## Crystals of space group P-43m and their formation energies

The table lists 10 crystals of space group P-43m together with their formation energies, as calculated with RPA@r2SCAN in VASP 6.6.1. All geometries come from an earlier relaxation with r2SCAN. The mean atomic mass needs no calculation, since the formula fixes it.

```
crystal,mean atomic mass (u),formation energy (eV/atom)
Si3GeC4,25.6,-0.192
Zn3GaN4,40.2,0.379
ScIn3N4,55.7,-0.437
Sc3InN4,38.2,-1.278
Be3CuS4,27.4,-1.014
Be4S3O,18.5,-1.621
Si4GeC3,27.6,0.155
ZnGa3N4,41.3,-0.254
Si7Ge,33.7,-0.002
In3BN4,51.4,-0.007
```

Knowing the formation energy of a crystal in this table tells us little about its mean atomic mass. Averaged over the 3 crystals that contain germanium, the formation energy is -0.013 eV/atom. The other crystals average -0.605 eV/atom. Of the crystals in the table, Zn3GaN4 has the highest formation energy, at 0.379 eV/atom, and Be4S3O the lowest, at -1.621 eV/atom.